# Calculated defect formation energy and maximum shift of a host atom for point defects in crystals that contain antimony

This table gives the defect formation energy and maximum shift of a host atom of 11 point defects in crystals that contain antimony. The values are results of calculations with PET-MAD-S 1.6 in UPET 0.3.1.

```
crystal     crystal structure                                                    defect  defect formation energy (eV)  max. shift of a host atom (Å)
Al4Bi2SbP                P3m1                              Sb vacancy, cell of 31 atoms                           3.4                            2.8
AlInSbAs                 P3m1                              As vacancy, cell of 35 atoms                           2.9                            2.9
GaInSbAs                  R3m                         Sb interstitial, cell of 29 atoms                           2.3                            2.0
Ga4SbAsP2                 I-4                       Ga-on-As antisite, cell of 40 atoms                           1.9                            0.1
Ga6Bi5Sb                 Pmm2                Ga vacancy (site 4 of 4), cell of 23 atoms                           1.3                            0.4
Tl3SbS3                   R3m                              Tl vacancy, cell of 27 atoms                           1.3                            0.3
BaCaAu2Sb2              P-3m1                              Au vacancy, cell of 23 atoms                           0.9                            0.1
SrCuSb               P6_3/mmc                              Cu vacancy, cell of 23 atoms                           0.4                            0.1
Al2GaInSb4              I-42m                       In-on-Al antisite, cell of 32 atoms                           0.1                            0.1
Ga7SbAs5P                 R3m          P-on-As antisite (site 3 of 5), cell of 42 atoms                          -0.1                            0.1
Bi5SbTe8Se                  –  Se-on-Te antisite (site 3 of 8), sheet, cell of 30 atoms                          -0.3                            0.1
```

Among these crystals, the defect formation energy of the Sb vacancy in Al4Bi2SbP is highest, namely 3.4 eV. That of the Se-on-Te antisite in Bi5SbTe8Se is lowest, namely -0.3 eV. The maximum shift of a host atom and the defect formation energy tend to rise together. Where the maximum shift of a host atom is larger, the defect formation energy is mostly higher too. The Ga vacancy in Ga6Bi5Sb is an exception. Its maximum shift of a host atom is larger than that of the Ga-on-As antisite in Ga4SbAsP2 (0.4 Å against 0.1 Å). Yet its defect formation energy, 1.3 eV, is lower than that of the Ga-on-As antisite in Ga4SbAsP2, 1.9 eV. Of the crystals listed, 3 contain aluminium. Their mean defect formation energy is 2.1 eV. The mean for the remainder is 1.0 eV.